### Sheets that contain tin: density of states near the Fermi level, work function and mean nearest-neighbour distance

For this report, 10 sheets that contain tin were studied. Their density of states near the Fermi level, work function and mean nearest-neighbour distance, as calculated with PBE in GPAW 26.7.0, are shown in the table.

```
crystal       DOS within 0.2 eV of the Fermi level (states/eV per atom)  work function (eV)  mean nearest-neighbour distance (Å)
TaSnTe4                                                           0.314                 4.9                                2.835
Zr2Sn2Te3Se5                                                      0.199                 5.6                                2.740
MoSnSe4                                                           0.356                 5.3                                2.592
VSnS4                                                             0.426                 6.0                                2.430
SnTe2                                                             0.493                 5.2                                2.971
ZrSnSe4                                                           0.204                 5.9                                2.710
Sn4Te7S                                                           0.393                 5.0                                2.895
NbSnSe3S                                                          0.411                 5.3                                2.554
WSnS4                                                             0.330                 5.9                                2.455
NbSnSe2S2                                                         0.460                 5.5                                2.569
```

The largest mean nearest-neighbour distance is found for SnTe2 and the smallest for VSnS4, with values of 2.971 Å and 2.430 Å. As a rough trend, the mean nearest-neighbour distance is smaller for crystals whose work function is larger.

An exception is ZrSnSe4: its work function is larger than that of NbSnSe3S (5.9 eV against 5.3 eV), yet its mean nearest-neighbour distance is larger (2.710 Å against 2.554 Å). Zr2Sn2Te3Se5 and MoSnSe4 also go against the tendency. Although Zr2Sn2Te3Se5 has a larger work function than MoSnSe4, at 5.6 eV versus 5.3 eV, the mean nearest-neighbour distance of Zr2Sn2Te3Se5 is larger, with 2.740 Å against 2.592 Å for MoSnSe4.